## Calculated volume per atom, density of states near the Fermi level and density of crystals of space group P4/mmm

The following table contains calculated volume per atom, density of states near the Fermi level and density for 18 crystals of space group P4/mmm. The calculations used PBEsol as implemented in GPAW. Unlike the other columns, the mean atomic mass is obtained directly from the formula and not from the calculations.

| crystal | volume per atom (Å³) | DOS within 0.2 eV of the Fermi level (states/eV per atom) | density (g/cm³) | mean atomic mass (u) |
|---|---|---|---|---|
| Mn2Al3Co | 12.32 | 0.466 | 5.6 | 41.6 |
| ZrGa5Co | 15.75 | 0.376 | 7.5 | 71.3 |
| Ba2NbFeO6 | 13.13 | 0.251 | 6.6 | 51.9 |
| Ga2CuPt | 14.18 | 0.307 | 11.7 | 99.5 |
| SrTi2PbS6 | 20.90 | 0.289 | 4.6 | 58.3 |
| AuBi3 | 30.07 | 0.473 | 11.4 | 206.0 |
| CoPt | 12.98 | 1.099 | 16.2 | 127.0 |
| TiAl2W | 15.42 | 0.673 | 7.7 | 71.4 |
| Na4OsSN2 | 16.14 | 0.166 | 4.4 | 42.8 |
| Sc2InBiN4 | 12.91 | 0.135 | 7.6 | 58.7 |
| Sr2ZrMoO6 | 13.17 | 0.272 | 5.8 | 45.8 |
| La2VZnO6 | 11.72 | 0.298 | 6.9 | 49.0 |
| Nb2FeRu | 14.76 | 0.842 | 9.6 | 85.7 |
| Nb4Cu3Ir | 14.76 | 0.752 | 10.6 | 94.3 |
| Al3NiCu2 | 12.51 | 0.216 | 5.9 | 44.5 |
| HfGeN2 | 11.62 | 0.369 | 10.0 | 69.8 |
| RuMo | 14.32 | 1.030 | 11.4 | 98.5 |
| TaNbV2C4 | 10.04 | 0.501 | 8.8 | 53.0 |

- CoPt has the highest density of states near the Fermi level in the table, 1.099 states/eV per atom. The lowest value, 0.135 states/eV per atom, belongs to Sc2InBiN4.
- The table shows a tendency for the density to rise with the density of states near the Fermi level.
- Mn2Al3Co departs from this tendency: its density of states near the Fermi level is higher than that of Sc2InBiN4 (0.466 states/eV per atom against 0.135 states/eV per atom), yet its density is lower (5.6 g/cm³ against 7.6 g/cm³).